Calculated lattice parameter b, band gap and lattice parameter a for crystals of space group Imma

Here we collect 9 crystals of space group Imma. For each, the lattice parameter b, band gap and lattice parameter a were calculated with PBE+D3(BJ), using VASP.

| crystal | b (Å) | band gap (eV) | a (Å) |
|---|---|---|---|
| SbI4 | 8.54 | 0.000 | 8.410 |
| SnS2 | 8.52 | 0.000 | 7.602 |
| In2PTe | 7.11 | 0.000 | 6.944 |
| CuSnO2 | 5.47 | 0.000 | 5.380 |
| ZnSnO2 | 5.58 | 1.297 | 5.509 |
| MgSnO2 | 5.58 | 1.595 | 5.530 |
| BiSbBr2O2 | 5.48 | 1.643 | 5.458 |
| Bi2BrClO2 | 5.55 | 2.321 | 5.540 |
| LaYI2O2 | 5.71 | 3.540 | 5.692 |

The largest lattice parameter a in the table belongs to SbI4 (8.410 Å). The smallest lattice parameter a belongs to CuSnO2 (5.380 Å). Crystals with a larger lattice parameter b mostly have a larger lattice parameter a as well, although this is a tendency rather than a strict rule. An exception appears with ZnSnO2 and Bi2BrClO2. The lattice parameter a of ZnSnO2 is smaller (5.509 Å, against 5.540 Å for Bi2BrClO2), even though ZnSnO2 has the larger lattice parameter b (5.58 Å, against 5.55 Å). For the 6 crystals that contain oxygen, the mean lattice parameter a comes to 5.518 Å. The remaining crystals average 7.652 Å.